**A comparison of minimum optical phonon frequency, density and volume per atom among crystals of three elements**

Here we give the minimum optical phonon frequency, density and volume per atom for 9 crystals of three elements. These are calculated values, obtained with PET-MAD-S 1.6 in UPET 0.3.1. The mean atomic mass depends only on the formula, so it is not a result of the calculations.

```
crystal   structure  min. optical phonon at Γ (cm⁻¹)  density (g/cm³)  volume per atom (Å³)  mean atomic mass (u)
CaSnN2         R-3m                           105.98             4.04                 19.19                  46.7
RuOsAs4        P2/m                           130.71             9.56                 17.11                  98.5
Al3GaPd4         R3                           111.97             8.26                 14.49                  72.0
Al2In3P5        R3m                            42.74             3.90                 23.56                  55.3
WMoO6          Imma                          −229.28             5.54                 14.08                  47.0
Ti2VGe6        C222                           106.95             7.04                 15.27                  64.7
NbPF           Cmmm                            30.27             4.85                 16.31                  47.6
Al3Ga2P5      I-4m2                            80.48             3.05                 20.41                  37.5
Mg3PbF8        Cmmm                          −129.43             5.11                 11.71                  36.0
```

Where the minimum optical phonon frequency is higher, the mean atomic mass is usually higher too. CaSnN2 goes against the trend when set beside Al2In3P5. Its minimum optical phonon frequency is higher, 105.98 cm⁻¹ against 42.74 cm⁻¹, while its mean atomic mass is lower, 46.7 u against 55.3 u. The minimum optical phonon frequency ranges from −229.28 cm⁻¹ for WMoO6 to 130.71 cm⁻¹ for RuOsAs4. In the phonon table, any negative frequency should be taken as an imaginary one. A structure with imaginary frequencies is not stable in the form that was computed.